For 9 elemental crystals, the table lists Drude plasma energy and bulk modulus as calculated at the SCAN level in VASP 6.6.1.

| crystal | Drude plasma energy (eV) | bulk modulus (GPa) |
|---|---|---|
| Pd (fcc) | 7.4 | 198 |
| V (bcc) | 8.4 | 201 |
| Mo (bcc) | 8.8 | 272 |
| Au (fcc) | 9.1 | 168 |
| Pt (fcc) | 9.3 | 295 |
| Ag (fcc) | 9.4 | 112 |
| Ta (bcc) | 9.4 | 212 |
| Ru (fcc) | 11.0 | 338 |
| Al (fcc) | 12.5 | 80 |

- I find the largest value of bulk modulus for Ru, 338 GPa, and the smallest for Al, 80 GPa.
- The Drude plasma energy and the bulk modulus do not follow each other in any clear way here.
- Pt and Ag have nearly the same Drude plasma energy (9.3 eV and 9.4 eV) but clearly different bulk modulus (295 GPa and 112 GPa).